# Aluminium-doped crystals that contain nitrogen, calculated change in volume per atom and distance to the site's neighbours

For 6 aluminium-doped crystals that contain nitrogen, the change in volume per atom and distance to the site's neighbours were calculated with CHGNet 0.3.0 using the chgnet package. The results are given below.

```
crystal	crystal structure	defect	change in volume (%)	mean distance to neighbours (Å)
Si3N4	I-43d	Al-doped, cell of 28 atoms	1.49	1.873
LiGe2N3	Cmc2_1	Al-doped, cell of 36 atoms	0.03	1.886
BN	zinc blende	Al-doped, cell of 54 atoms	2.16	1.759
ZnN2O6	Pa-3	Al-doped, cell of 36 atoms	-2.30	1.917
SiGe5N8	Pm	Al-doped, cell of 28 atoms	0.21	1.872
Ge3Sn3N8	R-3m	Al-doped, cell of 28 atoms	-0.53	1.940
```

At 1.940 Å, the distance to the site's neighbours of Al-doped Ge3Sn3N8 is the largest in the set. That of Al-doped BN, 1.759 Å, is the smallest. Where the change in volume per atom is larger, the distance to the site's neighbours is usually smaller. The tendency does not hold for Al-doped Si3N4 and Al-doped SiGe5N8. Although Al-doped Si3N4 has the larger change in volume per atom, 1.49 % compared with 0.21 %, its distance to the site's neighbours of 1.873 Å is larger than the 1.872 Å of Al-doped SiGe5N8.